**Results for crystals that contain titanium: net spin moments per atom**

The following table holds net spin moments per atom of 10 crystals that contain titanium, as computed with WC in SIESTA. We take structures that were relaxed beforehand with r2SCAN, not with the method of these calculations. Mean atomic mass needs no calculation. The formula fixes it.

\begin{tabular}{lrr}
\hline
crystal & mean atomic mass (u) & net moment per atom (μB) \\
\hline
Ti5V3O16 (P1) & 27.0 & 0.12 \\
TiV7O16 (P1) & 27.5 & 0.29 \\
TiMnO3 (R-3) & 30.2 & 1.00 \\
TiNbV2O8 (P2/m) & 30.9 & 0.25 \\
HfTi2VO8 (Imm2) & 37.8 & 0.08 \\
HfTi2NbO8 (Imm2) & 41.3 & 0.06 \\
La3TiAl2O9 (Cmmm) & 44.2 & 0.06 \\
HfTi2WO8 (Imm2) & 48.8 & 0.16 \\
Ti2Ta2Cu5Ag (P4mm) & 88.3 & 0.06 \\
Ti2Cu5AgW2 (P4mm) & 88.9 & 0.05 \\
\hline
\end{tabular}

For the net spin moment per atom, TiMnO3 leads the table with 1.00 μB, and Ti2Cu5AgW2 comes last with 0.05 μB. We see a general tendency for a larger net spin moment per atom to go with a lower mean atomic mass. Not every pair follows the pattern. For TiMnO3 and Ti5V3O16, the net spin moments per atom are 1.00 μB and 0.12 μB, so TiMnO3 has the larger net spin moment per atom, yet the mean atomic masses are 30.2 u and 27.0 u, and the mean atomic mass of TiMnO3 is the higher one.